# Effective hole mass, formation energy, minimum direct gap and effective electron mass calculated for crystals that contain cadmium

For 6 crystals that contain cadmium, the effective hole mass, formation energy, minimum direct gap and effective electron mass were calculated with PBE using VASP 6.6.1 and are given below.

| crystal | structure | hole mass (mₑ) | formation energy (eV/atom) | minimum direct gap (eV) | electron mass (mₑ) |
|---|---|---|---|---|---|
| Zn3Cd5Se8 | Cm | 0.185 | -0.6402 | 0.6 | 0.063 |
| Cd6TeSe2S3 | P31m | 0.212 | -0.5797 | 0.5 | 0.078 |
| Be2Cd3S5 | R3m | 0.478 | -0.6529 | 1.6 | 0.203 |
| Mg2ZnCdS4 | Pm | 0.568 | -1.0598 | 2.2 | 0.221 |
| Mg3Zn2CdS6 | Pm | 0.572 | -1.0674 | 2.1 | 0.202 |
| Ta2Cd2O7 | Fd-3m | 1.836 | -2.2577 | 2.4 | 0.311 |

In this set, Ta2Cd2O7 has the lowest formation energy, -2.2577 eV/atom, and Cd6TeSe2S3 the highest, -0.5797 eV/atom. As a tendency, the formation energy is lower for the crystals with a larger effective hole mass. The tendency fails for Cd6TeSe2S3 and Zn3Cd5Se8. Although Cd6TeSe2S3 has the larger effective hole mass, 0.212 mₑ against 0.185 mₑ, its formation energy of -0.5797 eV/atom is higher than the -0.6402 eV/atom of Zn3Cd5Se8.